Computed distance to the site's neighbours and change in volume per atom of selected bismuth-doped crystals

For 6 bismuth-doped crystals, the distance to the site's neighbours and change in volume per atom were calculated with PBEsol, using SIESTA 5.4.2, and are summarised in the table.

```
crystal  crystal structure                                                               defect  mean distance to neighbours (Å)  change in volume (%)
K2S           antifluorite                                           Bi-doped, cell of 24 atoms                             3.45                  5.27
HfTeF2              P4/mmm                                           Bi-doped, cell of 32 atoms                             2.28                  4.14
SrCuO2              P4/mmm                                           Bi-doped, cell of 32 atoms                             2.20                  3.78
Li2S                  Immm  Bi-doped, +3.6% biaxial strain in the (110) plane, cell of 24 atoms                             2.72                  2.79
SnP              rock salt                                           Bi-doped, cell of 32 atoms                             2.84                  0.95
PbSe2               I4/mcm                                           Bi-doped, cell of 24 atoms                             3.11                 -0.23
```

For Bi-doped K2S, a change in volume per atom of 5.27 % is obtained, the largest in the table. The smallest, -0.23 %, is obtained for Bi-doped PbSe2. A clear connection between the distance to the site's neighbours and the change in volume per atom is not apparent in these data.